Results for crystals of space group P-43m that contain iodine, lattice parameter a, shear modulus and bulk modulus

The table lists 7 crystals of space group P-43m that contain iodine. For each, the lattice parameter a, shear modulus and bulk modulus come from PET-OMAD-S calculations run in UPET 0.3.1.

```
crystal  a (Å)  shear modulus (GPa)  bulk modulus (GPa)
Na3LiI4  6.874                 2.10               10.94
CuAg3I4  6.334                 7.20               36.50
Cu3AgI4  6.082                11.11               43.53
Cu4I3Br  5.866                15.36               49.24
Cu4I3Cl  5.795                16.18               50.07
Cu4IBr3  5.682                12.67               52.19
Cu4ICl3  5.455                11.86               57.46
```

Ranking the crystals by lattice parameter a gives the ranking by bulk modulus turned upside down, with no exceptions.